**Computed Young's modulus, longitudinal speed of sound, Poisson's ratio and elastic constant C12 in crystals of space group R3m**

I ran PET-OMat-S calculations in UPET 0.3.1 for 14 crystals of space group R3m, and the table gives the resulting Young's modulus, longitudinal speed of sound, Poisson's ratio and elastic constant C12.

```
crystal	Young's modulus (GPa)	longitudinal speed of sound (km/s)	Poisson's ratio	C12 (GPa)
CdTe	34.5	3.03	0.326	26.5
AlCdSbSe	54.0	3.93	0.301	30.8
Mg5Hg2TeS6	46.2	4.30	0.343	37.6
MnGaPtOs	192.1	4.50	0.342	153.4
NaTiIN	79.3	4.63	0.277	53.0
FeNi2Pt	224.1	5.04	0.308	142.4
TiNi2Cu	110.6	5.14	0.377	110.8
NaTiBrN	90.7	5.27	0.274	57.6
ZnAlAsS	90.9	5.46	0.265	40.1
MgZn4S5	78.3	5.47	0.302	49.0
CoNi2Pd	217.9	5.52	0.302	132.4
CoNi2Cu2	201.1	5.57	0.312	126.7
Al2Co2Cu	146.3	5.76	0.309	100.8
Al7As5P2	104.0	6.22	0.257	43.6
```

The lowest elastic constant C12 belonged to CdTe (26.5 GPa) and the highest elastic constant C12 to MnGaPtOs (153.4 GPa). There was a general tendency for a higher elastic constant C12 to go with a higher Young's modulus. One exception was MnGaPtOs: its elastic constant C12 was higher than that of CoNi2Pd (153.4 GPa against 132.4 GPa), yet its Young's modulus was lower (192.1 GPa against 217.9 GPa).